The table that follows gives calculated values of minimum optical phonon frequency, maximum zone-centre phonon frequency without LO shift and mean nearest-neighbour distance for 8 crystals of space group P4mm. All calculations were run in UPET 0.3.1 with PET-MAD-S 1.6.

```
crystal      min. optical phonon at Γ (cm⁻¹)  max. phonon at Γ, no LO shift (cm⁻¹)  mean nearest-neighbour distance (Å)
K2Mg2SbP                                89.4                                   306                                2.994
Na2Mg2SbP                               74.0                                   320                                2.808
Rb2Mg2SbP                               64.6                                   296                                3.036
Cs2Mg2SbP                               55.0                                   291                                3.074
HgSn2Pb2Te5                            -41.4                                   125                                3.050
Li2Ag2TeSe                             -54.0                                   283                                2.740
CaHfSb2S2                              -73.3                                   290                                2.706
SnPbI2F2                               -88.0                                   263                                2.798
```

Where the maximum zone-centre phonon frequency without LO shift is higher, the minimum optical phonon frequency is usually higher too. A comparison of CaHfSb2S2 with HgSn2Pb2Te5 runs the other way. With 290 cm⁻¹ against 125 cm⁻¹, the maximum zone-centre phonon frequency without LO shift of CaHfSb2S2 is higher, while its minimum optical phonon frequency, -73.3 cm⁻¹ against -41.4 cm⁻¹, is lower. Negative values in this table are the conventional way of reporting imaginary phonon frequencies. Wherever one appears, the structure in this form is not stable.